**Calculated Debye temperature, Young's modulus, Poisson's ratio and volume per atom of crystals of space group Pmm2**

Calculations with EAM in LAMMPS 22 Jul 2025 yielded the Debye temperature, Young's modulus, Poisson's ratio and volume per atom of 12 crystals of space group Pmm2, which are listed below.

| crystal | elastic Debye temperature (K) | Young's modulus (GPa) | Poisson's ratio | volume per atom (Å³) |
|---|---|---|---|---|
| CoCu3 | 360 | 140.68 | 0.33 | 11.76 |
| FeNiCuPd | 304 | 113.99 | 0.37 | 12.51 |
| Co4Ni2Cu5Pt | 355 | 159.79 | 0.33 | 11.50 |
| Fe2NiPt | 275 | 123.67 | 0.38 | 11.74 |
| Fe2Ni3Pt3 | 266 | 135.87 | 0.38 | 12.20 |
| Co2Ni2Cu3Pd | 348 | 140.04 | 0.33 | 11.92 |
| CoNi2Cu | 433 | 197.03 | 0.30 | 11.17 |
| FeNiPdPt | 290 | 150.11 | 0.36 | 12.96 |
| Fe3Co4Ni4Pt | 353 | 153.66 | 0.35 | 11.34 |
| TiAl3 | 476 | 112.77 | 0.32 | 16.76 |
| FeCoNiPd | 334 | 136.26 | 0.36 | 12.27 |
| Fe2PdPt | 250 | 112.56 | 0.39 | 12.90 |

The Young's modulus ranges from 112.56 GPa for Fe2PdPt to 197.03 GPa for CoNi2Cu. The Young's modulus tends to be lower where the volume per atom is larger, although the trend is not strict. Not all crystals follow this pattern. The volume per atom is larger for FeNiPdPt (12.96 Å³) than for Fe2NiPt (11.74 Å³), whereas the Young's modulus of FeNiPdPt (150.11 GPa) is higher than that of Fe2NiPt (123.67 GPa). Those 6 crystals that contain cobalt show a mean Young's modulus of 154.58 GPa, whereas the others show 124.83 GPa. For FeNiPdPt and Fe2PdPt, the volume per atom is almost equal (12.96 Å³ and 12.90 Å³), but the Young's modulus is 150.11 GPa and 112.56 GPa, respectively.